## Crystals that contain manganese: calculated volume per atom, formation energy and net spin moment per atom

For 9 crystals that contain manganese, the volume per atom, formation energy and net spin moment per atom were calculated with PBE using VASP, and the results are collected in the table below.

| crystal | volume per atom (Å³) | formation energy (eV/atom) | net moment per atom (μB) |
|---|---|---|---|
| Mn9Ge4B2 (I-42m) | 11.8 | -0.18 | 0.8 |
| TiMn2P (I4_1/amd) | 12.3 | -0.74 | 0.0 |
| Mn2Fe2Ni3Pd (Pmmm) | 12.5 | 0.00 | 1.8 |
| Nb2MnSi6 (C222) | 13.8 | -0.43 | 0.1 |
| Ba2Mn3Ga2Fe12 (R-3m) | 14.4 | 0.31 | 1.4 |
| CaMn4Al8 (I4/mmm) | 15.3 | -0.27 | 0.0 |
| MnGa4 (Im-3m) | 17.7 | -0.18 | 0.0 |
| LaMn4Bi12 (Im-3) | 29.3 | 0.05 | 0.7 |
| NaMn2InTe4 (I-42m) | 34.7 | -0.36 | 0.0 |

Sorting the table by net spin moment per atom shows the formation energy generally increasing as well, with some exceptions. For Nb2MnSi6 and MnGa4 the pattern is reversed: Nb2MnSi6 has the larger net spin moment per atom (0.1 μB vs 0.0 μB) but the lower formation energy (-0.43 eV/atom vs -0.18 eV/atom).